Computed lattice parameter a, minimum optical phonon frequency, maximum zone-centre phonon frequency without LO shift and minimum direct gap of selected crystals of space group Cmmm that contain nitrogen

Below are the lattice parameter a, minimum optical phonon frequency, maximum zone-centre phonon frequency without LO shift and minimum direct gap of 7 crystals of space group Cmmm that contain nitrogen, each obtained from a PBE calculation in VASP 6.6.1.

| crystal | a (Å) | min. optical phonon at Γ (cm⁻¹) | max. phonon at Γ, no LO shift (cm⁻¹) | minimum direct gap (eV) |
|---|---|---|---|---|
| Sc3AlN4 | 6.2326 | 165.3 | 678.8 | 0.29 |
| Sc5InN6 | 4.5513 | 145.3 | 567.5 | 0.52 |
| Ga3AlN4 | 5.9752 | 146.9 | 644.1 | 0.78 |
| YSc2InN4 | 6.5356 | 107.8 | 605.5 | 0.78 |
| Sc2AlInN4 | 6.3288 | 132.3 | 640.0 | 0.93 |
| ScNbN2O | 5.5093 | 72.8 | 829.2 | 1.54 |
| YAl3N4 | 6.1406 | 129.9 | 724.4 | 1.75 |

Of all entries, YAl3N4 shows the largest minimum direct gap (1.75 eV) and Sc3AlN4 the smallest minimum direct gap (0.29 eV). In most cases, the minimum direct gap is smaller where the minimum optical phonon frequency is higher. Sc2AlInN4 runs against this: its minimum optical phonon frequency is higher than that of YSc2InN4 (132.3 cm⁻¹ against 107.8 cm⁻¹), yet its minimum direct gap is larger (0.93 eV against 0.78 eV). For Sc2AlInN4 and YAl3N4 the minimum optical phonon frequency agrees closely (132.3 cm⁻¹, 129.9 cm⁻¹), while the minimum direct gap differs clearly (0.93 eV, 1.75 eV).